### Crystals of two elements, density and mean nearest-neighbour distance

This entry collects density and mean nearest-neighbour distance of 8 crystals of two elements. We calculated everything with optB86b-vdW, using VASP. For the mean atomic mass, the formula is all we need, so it isn't a result of the calculations.

| crystal | density (g/cm³) | mean nearest-neighbour distance (Å) | mean atomic mass (u) |
|---|---|---|---|
| TiGe2 (Fddd) | 6.750 | 2.6238 | 64 |
| PbS (rock salt) | 7.534 | 2.9764 | 120 |
| CuSn2 (I4/mcm) | 7.923 | 2.8466 | 100 |
| Hf2Ag (I4/mmm) | 12.752 | 2.9881 | 155 |
| PtS2 (CdI2 type) | 7.878 | 2.4031 | 86 |
| In2Sn (antifluorite) | 6.224 | 3.1135 | 116 |
| MoS2 (P6_3/mmc) | 4.964 | 2.4073 | 53 |
| V5Mo3 (P4/mmm) | 8.078 | 2.6228 | 68 |

The mean nearest-neighbour distance of In2Sn is largest in the table at 3.1135 Å, while that of PtS2 is smallest at 2.4031 Å. There is a general tendency for a higher mean atomic mass to come with a larger mean nearest-neighbour distance. PtS2 and TiGe2 don't fit this. The mean atomic mass of PtS2 is higher (86 u vs. 64 u), but its mean nearest-neighbour distance of 2.4031 Å is smaller than the 2.6238 Å of TiGe2.